This table gives net spin moment per atom and mean nearest-neighbour distance for 6 crystals that contain selenium. The values are not measured. They were calculated with LDA, using VASP.

| crystal | structure | net moment per atom (μB) | mean nearest-neighbour distance (Å) |
|---|---|---|---|
| MnCdTeSe | R-3m | 0.806 | 2.65 |
| MnSe | rock salt | 1.903 | 2.55 |
| RbTiSeS | Pmm2 | 0.221 | 2.54 |
| KTiSeS | Pmm2 | 0.217 | 2.50 |
| Cr2Se3 | R-3 | 0.001 | 2.45 |
| NaTiSeS | Pmm2 | 0.193 | 2.43 |

The largest mean nearest-neighbour distance in the table belongs to MnCdTeSe (2.65 Å), and the smallest to NaTiSeS (2.43 Å). Crystals with a larger mean nearest-neighbour distance mostly have a larger net spin moment per atom as well. This is a tendency, not a strict rule. MnCdTeSe and MnSe do not follow this tendency. MnCdTeSe has the larger mean nearest-neighbour distance (2.65 Å against 2.55 Å), but its net spin moment per atom is smaller (0.806 μB against 1.903 μB). The series NaTiSeS 2.43 Å, KTiSeS 2.50 Å, RbTiSeS 2.54 Å differs in one element only, which moves down a group of the periodic table. Along the series the mean nearest-neighbour distance increases at every step.